Crystals that contain hafnium: formation energy and mean nearest-neighbour distance

In this section I turn to 12 crystals that contain hafnium. Their formation energy and mean nearest-neighbour distance, as listed below, come from calculations with PBEsol that I carried out in SIESTA 5.4.2.

```
crystal     structure  formation energy (eV/atom)  mean nearest-neighbour distance (Å)
HfAlAu2       Heusler                      −0.559                                 2.83
HfS2            Fd-3m                      −1.714                                 2.53
Hf2NiPtSi4         Pm                      −0.674                                 2.50
Hf3SnS8         I-42m                      −1.321                                 2.49
ZrHf6C7          R-3m                      −1.056                                 2.31
HfTaC2          P-3m1                      −0.450                                 2.29
ZrHf5C3N3          Cm                      −1.666                                 2.27
ZrHfN2          P-6m2                      −2.134                                 2.26
NaCaHfNbO6      F-43m                      −3.044                                 2.15
Hf3NbO8          P2/m                      −3.355                                 2.06
Hf3WO8           C2/m                      −3.107                                 2.03
HfNbV2O8         Pmmm                      −2.825                                 1.96
```

The largest mean nearest-neighbour distance in the table belongs to HfAlAu2 and the smallest to HfNbV2O8. There is a tendency, though not a strict one, for the mean nearest-neighbour distance to increase with the formation energy. Consider HfTaC2 and HfS2. The formation energy is −0.450 eV/atom for HfTaC2 and −1.714 eV/atom for HfS2, so HfTaC2 has the higher formation energy. Its mean nearest-neighbour distance, however, is smaller: 2.29 Å, as against 2.53 Å.